Calculated formation energy and density of crystals that contain barium

The formation energy and density of 11 crystals that contain barium follow, all computed in VASP with MS-B86bl.

```
crystal,structure,formation energy (eV/atom),density (g/cm³)
BaPbO3,cubic perovskite,-1.563,7.93
BaRuO3,cubic perovskite,-1.656,7.22
Ba2HfTiO6,Fm-3m,-3.172,7.19
BaNbO3,cubic perovskite,-2.749,6.63
Ba2TiSnO6,Fm-3m,-2.590,6.50
Ba2TiNbO6,Fm-3m,-2.916,6.29
Ba2ZrTiO6,Fm-3m,-3.142,6.05
BaTiO3,R3m,-3.046,5.86
BaSrO2,P4/mmm,-2.507,5.36
Ba3SeS2,P-3m1,-2.161,4.39
BaBr2,fluorite,-2.315,4.08
```

In this set, formation energies do not follow densities in any clear way. The formation energy ranges from -3.172 eV/atom for Ba2HfTiO6 to -1.563 eV/atom for BaPbO3. The formation energy of BaRuO3, -1.656 eV/atom, differs clearly from that of Ba2HfTiO6, -3.172 eV/atom, although their densities are close (7.22 g/cm³ and 7.19 g/cm³). Of the crystals listed, 5 contain titanium. Their mean formation energy is -2.973 eV/atom, that of the others -2.159 eV/atom.